The following table reports calculated values of the change in volume per atom and distance to the site's neighbours for 9 point defects in crystals that contain nitrogen, obtained at the PET-OMat-S level in UPET 0.3.1.

```
crystal    crystal structure                      defect  change in volume (%)  mean distance to neighbours (Å)
Zr7HfN8               I4/mmm                    7.14% Sn                  1.84                            2.404
HfTi2N3               I4/mmm                      10% Zr                  1.61                            2.247
Sc2GaInN4               R-3m  Cd-doped, cell of 32 atoms                  2.17                            2.349
TaMoN2                 P-3m1  Sn-doped, cell of 32 atoms                  2.36                            2.363
HfTiN2                P4/mmm                       5% As                  3.79                            2.435
Si3N4                  I-43d                    16.7% Sb                 11.52                            2.057
Zr4HfN5                 R-3m                       20% O                  0.25                            2.355
Zr3HfN4                 Cmmm  Ti-doped, cell of 32 atoms                 -0.90                            2.240
Hf5C2N3                 C2/m                     6.67% W                 -1.01                            2.294
```

Knowing the change in volume per atom of a crystal in this set says little about its distance to the site's neighbours, since the two vary without any evident pattern. Si3N4 with 16.7% Sb has the smallest distance to the site's neighbours in the table, 2.057 Å, whereas that of HfTiN2 with 5% As, 2.435 Å, is the largest.